# Effective electron mass, formation energy and refractive index computed for crystals that contain caesium

For 14 crystals that contain caesium, the effective electron mass, formation energy and refractive index were calculated with r2SCAN in the unnamed code and are given in the table.

| crystal | electron mass (mₑ) | formation energy (eV/atom) | long-wavelength refractive index |
|---|---|---|---|
| Cs2Ge2O3 (R-3m) | 0.300 | -1.5040 | 2.035 |
| Cs4Sn4BrCl11 (Pm) | 0.905 | -1.6320 | 1.853 |
| CsSnCl3 (Pnma) | 0.861 | -1.6458 | 1.843 |
| Cs2LiGaH4F2 (C2/m) | 0.610 | -1.2167 | 1.697 |
| Cs3NbO8 (I-42m) | 2.056 | -1.5405 | 1.677 |
| CsRbSnCl6 (F-43m) | 0.569 | -1.7791 | 1.653 |
| CsZnF3 (cubic perovskite) | 0.418 | -2.7515 | 1.625 |
| CsAsH2O4 (P2_1/m) | 0.505 | -1.4605 | 1.575 |
| Cs2AsPH4O8 (Pm) | 0.559 | -1.7080 | 1.553 |
| Cs2PtClF5 (I4mm) | 1.792 | -2.2412 | 1.551 |
| Cs2PtF6 (Fm-3m) | 2.656 | -2.4063 | 1.495 |
| Cs3RbF4 (Pm-3m) | 0.438 | -2.8511 | 1.490 |
| CsRb3F4 (Pm-3m) | 0.466 | -2.8553 | 1.450 |
| Cs2SnF6 (Fm-3m) | 0.687 | -2.9991 | 1.427 |

Among the crystals listed, the formation energy is highest for Cs2LiGaH4F2 at -1.2167 eV/atom and lowest for Cs2SnF6 at -2.9991 eV/atom. Where the formation energy is higher, the refractive index is usually higher too.

An exception is CsAsH2O4: its formation energy is higher than that of CsSnCl3 (-1.4605 eV/atom against -1.6458 eV/atom), yet its refractive index is lower (1.575 against 1.843). The mean formation energy is -2.4745 eV/atom for the 7 crystals that contain fluorine and -1.6100 eV/atom for all others in the table.